Results for crystals that contain phosphorus, minimum direct gap and mean nearest-neighbour distance

All 11 crystals that contain phosphorus in the table were run with HSE06 in VASP, and the columns give minimum direct gap and mean nearest-neighbour distance.

\begin{tabular}{lrrr}
\hline
crystal & structure & minimum direct gap (eV) & mean nearest-neighbour distance (Å) \\
\hline
B2SbP & P-4m2 & 1.27 & 2.066 \\
Ga4As3P & P-43m & 1.65 & 2.413 \\
Al3As2P & I-4m2 & 2.54 & 2.419 \\
Al3Ga2InP6 & P3m1 & 2.01 & 2.382 \\
Mg2PN3 & Cmc2\_1 & 5.84 & 1.774 \\
Cu3P & ReO3 type & 1.45 & 2.200 \\
ZnGeP2 & I-42d & 2.09 & 2.342 \\
MgBe2P2 & P-3m1 & 3.54 & 2.292 \\
CsNa2P & Heusler & 1.60 & 3.280 \\
SrZn2P2 & P-3m1 & 1.77 & 2.586 \\
BaMg2AsP & P3m1 & 2.43 & 2.774 \\
\hline
\end{tabular}

Mean nearest-neighbour distance and minimum direct gap show no clear relation here. The largest mean nearest-neighbour distance in the table belongs to CsNa2P at 3.280 Å, and the smallest to Mg2PN3 at 1.774 Å.